## Results for films that contain selenium: mean nearest-neighbour distance, band gap, ionisation energy and electron affinity

We calculate mean nearest-neighbour distance, band gap, ionisation energy and electron affinity for 11 films that contain selenium with PBE, running VASP, and list the results below.

\begin{tabular}{lrrrrrr}
\hline
crystal & crystal structure & film & mean nearest-neighbour distance (Å) & band gap (eV) & ionisation energy (eV) & electron affinity (eV) \\
\hline
SnSe(001) & rock salt & 9.0 Å & 2.9253 & 0.350 & 4.2 & 3.85 \\
In2Se3(0001) & R-3c & 6.3 Å & 2.6180 & 0.700 & 5.7 & 4.95 \\
PbSe(001) & rock salt & 9.3 Å & 3.0119 & 0.809 & 4.5 & 3.72 \\
BiSbTe2Se(010) & Cm & 8.5 Å & 2.7687 & 0.974 & 5.1 & 4.08 \\
SnPb2SeS2(010) & Cm & 8.5 Å & 2.7350 & 1.104 & 4.5 & 3.36 \\
Cd3TeSeS(100) & Imm2 & 6.6 Å & 2.6229 & 1.220 & 5.4 & 4.15 \\
MgSe(110) & rock salt & 7.8 Å & 2.5839 & 1.298 & 5.1 & 3.84 \\
CdPbTeSe(11-20) & R3m & 6.5 Å & 2.7809 & 1.628 & 5.0 & 3.34 \\
Zn5Se4S(11-20) & R3m & 6.0 Å & 2.3946 & 1.997 & 5.8 & 3.77 \\
MgZn2SeS2(11-20) & P3m1 & 7.9 Å & 2.3507 & 2.451 & 6.1 & 3.64 \\
ZnSe(11-20) & wurtzite & 4.0 Å & 2.3993 & 2.698 & 6.0 & 3.33 \\
\hline
\end{tabular}

The ionisation energy and the mean nearest-neighbour distance tend to move in opposite directions: a higher ionisation energy usually comes with a smaller mean nearest-neighbour distance. Compare Cd3TeSeS(100) with MgSe(110): the ionisation energy of Cd3TeSeS(100) is higher (5.4 eV against 5.1 eV), and still its mean nearest-neighbour distance is larger, at 2.6229 Å against 2.5839 Å. PbSe(001) has the largest mean nearest-neighbour distance in the table, at 3.0119 Å, and MgZn2SeS2(11-20) the smallest, at 2.3507 Å.